The table below lists the change in volume per atom and distance to the site's neighbours of 10 point defects in crystals that contain germanium, all calculated with PET-OMat-S in UPET.

| crystal | crystal structure | defect | change in volume (%) | mean distance to neighbours (Å) |
|---|---|---|---|---|
| Si2GeN4 | Cc | Cr-doped, cell of 28 atoms | 0.13 | 1.84 |
| Si3Ge3N8 | P-6 | 8.33% Al | 0.02 | 1.85 |
| MgGeO3 | R-3 | Ag-doped, cell of 40 atoms | 2.37 | 2.29 |
| GeSnO4 | Cmmm | Cl-doped, cell of 24 atoms | 6.77 | 2.38 |
| Si7Ge5 | P3m1 | Al-doped, cell of 36 atoms | 0.89 | 2.47 |
| Si9Ge5 | R3m | As-doped, cell of 42 atoms | 0.15 | 2.48 |
| Ni2Pd4Ge3 | Amm2 | 12.5% Li | -1.06 | 2.58 |
| SiGe2Sn | R3m | In-doped, cell of 28 atoms | -0.21 | 2.61 |
| HfTi3Si2Ge2 | Pm | 16.7% Ta | 0.15 | 2.73 |
| SiGeSn2 | P3m1 | 25% Bi | 4.01 | 2.98 |

The distance to the site's neighbours ranges from 1.84 Å for Cr-doped Si2GeN4 up to 2.98 Å for SiGeSn2 with 25% Bi. In this table we could not see any clear relation between the distance to the site's neighbours and the change in volume per atom.